Maximum atomic spin moment and density of states near the Fermi level in a set of films that contain iron

The values in the following table are maximum atomic spin moment and density of states near the Fermi level for 21 films that contain iron, all computed with PBEsol in FLEUR MaX-R8.1. All structures had first been relaxed using PBE.

| crystal | crystal structure | film | max. spin moment of an atom (μB) | DOS within 0.2 eV of the Fermi level (states/eV per atom) |
|---|---|---|---|---|
| Fe2Co3(001) | I4/mmm | 21.3 Å | 2.73 | 0.7 |
| FeB(001) | Cmcm | 10.3 Å | 1.77 | 0.8 |
| Fe2CoNi(110) | P4/mmm | 8.2 Å | 2.93 | 0.8 |
| FeAu4(311) | – | 12 Å, Fe at the surface | 3.18 | 0.8 |
| FeNi3(111) | Cu3Au type | 8.2 Å | 2.96 | 0.9 |
| FeRh(110) | – | 11 Å, Fe at the surface | 3.24 | 0.9 |
| FeWMo(001) | – | 13 Å, W at the surface | 2.13 | 0.9 |
| FeMo2(001) | – | 13 Å, Mo at the surface | 2.23 | 0.9 |
| Fe4Co(0001) | R-3m | 12.3 Å | 2.82 | 0.9 |
| FePd(11-20) | R-3m | 9.5 Å | 3.05 | 0.9 |
| Fe3Co(010) | Cmmm | 6.0 Å | 2.74 | 0.9 |
| FeNi(101) | P4/mmm | 6.2 Å | 2.82 | 0.9 |
| FeSi(10-10) | NiAs type | 7.2 Å | 0.00 | 1.0 |
| FeCoPt2(110) | Pmmm | 8.8 Å | 3.09 | 1.0 |
| AlFe(110) | CsCl type | 8.2 Å | 2.09 | 1.0 |
| AlFe3(110) | – | 8 Å, Fe at the surface | 2.52 | 1.0 |
| Fe2Ni(001) | I4/mmm | 5.5 Å | 2.85 | 1.1 |
| Ti2Fe3(001) | – | 7 Å, Ti at the surface | 2.77 | 1.2 |
| Fe3Ni(111) | Cu3Au type | 8.3 Å | 2.77 | 1.2 |
| Fe3Pt(111) | – | 9 Å, Fe at the surface | 2.88 | 1.2 |
| Fe2Ru5(110) | – | 9 Å, Fe at the surface | 2.90 | 1.4 |

Of all entries, FeRh(110) shows the largest maximum atomic spin moment (3.24 μB) and FeSi(10-10) the smallest (0.00 μB). There is no clear link between maximum atomic spin moment and density of states near the Fermi level in this set. Fe4Co(0001) and Fe3Ni(111) are almost equal in maximum atomic spin moment, at 2.82 μB and 2.77 μB, but clearly apart in density of states near the Fermi level, at 0.9 states/eV per atom and 1.2 states/eV per atom.